For 11 crystals that contain iodine, the table gives the band gap and volume per atom as calculated with PBEsol using Quantum ESPRESSO.

| crystal | structure | band gap (eV) | volume per atom (Å³) |
|---|---|---|---|
| Pb3IF5 | Cmc2_1 | 3.074 | 19.714 |
| Zn2PI | R3m | 0.785 | 24.895 |
| Cd2AsI | P-6m2 | 0.000 | 26.316 |
| Na2ICl | P4/mmm | 4.000 | 28.162 |
| KCuAgI3 | Pmm2 | 1.518 | 32.236 |
| AgHgTeI | Pmma | 1.192 | 33.907 |
| BaSrPI | R3m | 1.316 | 35.946 |
| K2MgI4 | I4/mmm | 2.502 | 40.637 |
| Cs2GeSnI6 | P4/m | 0.165 | 42.755 |
| Cs2KScI6 | Fm-3m | 2.354 | 45.737 |
| CsRb3I4 | Pm-3m | 3.750 | 50.533 |

No clear link between the band gap and the volume per atom appears in these data. Of the crystals listed, Na2ICl has the largest band gap, at 4.000 eV, and Cd2AsI the smallest, at 0.000 eV.

PBEsol usually gives band gaps below the measured values. The calculations do not establish that each of these crystals can be made, and some exist only on paper.